Listed here are 6 sheets that contain calcium together with their band gap and mean nearest-neighbour distance, each obtained from a PBEsol calculation in GPAW.

| crystal | band gap (eV) | mean nearest-neighbour distance (Å) |
|---|---|---|
| CaI2 | 3.8 | 3.112 |
| CaCl2 | 5.7 | 2.726 |
| CaGeSe3 | 0.0 | 2.702 |
| CaMg2Cl6 | 5.5 | 2.520 |
| CaMg4ZnCl12 | 4.9 | 2.494 |
| CaAl2S4 | 1.7 | 2.296 |

For the crystals listed, the mean nearest-neighbour distance and the band gap appear to be unrelated in any clear way. Among the 3 crystals that contain chlorine, the band gap averages 5.4 eV, while the others average 1.8 eV. Of all entries, CaGeSe3 has the smallest band gap at 0.0 eV, and CaCl2 the largest at 5.7 eV.